### Calculated density of states near the Fermi level and maximum atomic spin moment of crystals that contain cobalt

The following table gives density of states near the Fermi level and maximum atomic spin moment for 12 crystals that contain cobalt. The values were obtained with LDA, as implemented in the unnamed code. Unlike the other columns, the mean atomic mass requires no calculation beyond the formula.

```
crystal      structure  mean atomic mass (u)  DOS within 0.2 eV of the Fermi level (states/eV per atom)  max. spin moment of an atom (μB)
TiCo3       Cu3Au type                    56                                                      1.350                              0.00
CoAg              R-3m                    83                                                      1.200                              1.64
MnFe5Co4        P4/mmm                    57                                                      1.118                              2.57
CoPt              R-3m                   127                                                      1.045                              1.83
Co5NiPd2          P3m1                    71                                                      0.976                              1.74
FeCo5Pd2          P3m1                    70                                                      0.956                              2.49
Co5Pd2Pt          P3m1                    88                                                      0.942                              1.76
MnCoGe        P6_3/mmc                    62                                                      0.818                              2.21
CaCoNiGe2        I-4m2                    61                                                      0.786                              0.00
Co2Pd2SiGe       P-6m2                    72                                                      0.697                              0.30
Sc2InCo         P4/mmm                    66                                                      0.678                              0.00
MnGaCo2        Heusler                    61                                                      0.514                              2.49
```

The mean maximum atomic spin moment is 2.42 μB for the 3 crystals that contain manganese and 1.08 μB for all others. The maximum atomic spin moment does not follow the density of states near the Fermi level in any clear way here.